This table collects calculated values of maximum zone-centre phonon frequency without LO shift and shear modulus for 10 crystals that contain tin. The calculations used MACE-MPA-0 as implemented in MACE.

\begin{tabular}{lrrr}
\hline
crystal & structure & max. phonon at Γ, no LO shift (cm⁻¹) & shear modulus (GPa) \\
\hline
Ba2SrSn3O9 & Cmmm & 694.60 & 83 \\
ScNbSn2O6 & Amm2 & 681.75 & 29 \\
Li2SnPbO4 & P-6m2 & 574.43 & 18 \\
Ba3Nb2SnO9 & P4/mmm & 523.27 & 74 \\
LiMgPtSn & F-43m & 322.70 & 34 \\
Ni6Sn2BiSb & Pmm2 & 275.35 & 46 \\
Ga2Ni3Sn2 & Cm & 236.16 & 38 \\
Ge5Sn7 & P3m1 & 218.33 & 15 \\
InAgSn2 & P-6m2 & 136.93 & 8 \\
SrSnPb & P6\_3/mmc & 124.30 & 11 \\
\hline
\end{tabular}

The shear modulus ranges from 8 GPa for InAgSn2 to 83 GPa for Ba2SrSn3O9. Where the shear modulus is higher, the maximum zone-centre phonon frequency without LO shift is usually higher too. The tendency does not hold for Ni6Sn2BiSb and ScNbSn2O6. Although the shear modulus is higher for Ni6Sn2BiSb, at 46 GPa compared with 29 GPa, its maximum zone-centre phonon frequency without LO shift of 275.35 cm⁻¹ is lower than the 681.75 cm⁻¹ of ScNbSn2O6. Averaged over the 4 crystals that contain oxygen, the shear modulus is 51 GPa. For the remaining crystals the mean is 25 GPa.